Maximum zone-centre phonon frequency without LO shift, minimum optical phonon frequency and mean nearest-neighbour distance for a set of crystals that contain oxygen

The table below lists 9 crystals that contain oxygen with their maximum zone-centre phonon frequency without LO shift, minimum optical phonon frequency and mean nearest-neighbour distance, all calculated with optB88-vdW in CP2K.

| crystal | structure | max. phonon at Γ, no LO shift (cm⁻¹) | min. optical phonon at Γ (cm⁻¹) | mean nearest-neighbour distance (Å) |
|---|---|---|---|---|
| WO3 | P6/mmm | 951 | -279 | 1.904 |
| SiGeO4 | Cmmm | 854 | 191 | 1.824 |
| AlAuO2 | P6_3/mmc | 762 | 54 | 1.987 |
| HfO2 | P4_2/nmc | 648 | -84 | 2.054 |
| ReO3 | ReO3 type | 709 | 364 | 1.881 |
| InCuO2 | R-3m | 622 | 120 | 1.950 |
| RbNbO3 | Amm2 | 625 | 37 | 2.094 |
| ZrHfO4 | P-4m2 | 642 | -49 | 2.070 |
| HfSiO4 | Cmmm | 860 | 188 | 1.857 |

Of all the crystals listed, RbNbO3 has the largest mean nearest-neighbour distance at 2.094 Å, while SiGeO4 has the smallest at 1.824 Å. On the whole, the mean nearest-neighbour distance goes down as the maximum zone-centre phonon frequency without LO shift goes up: where the maximum zone-centre phonon frequency without LO shift is higher, the mean nearest-neighbour distance is mostly smaller. For WO3 against SiGeO4 it works the other way: the higher maximum zone-centre phonon frequency without LO shift belongs to WO3 (951 cm⁻¹ against 854 cm⁻¹), but the mean nearest-neighbour distance of WO3 is larger (1.904 Å against 1.824 Å).

A negative entry in the phonon frequencies above marks an imaginary frequency. Where one appears, the structure is not stable as given.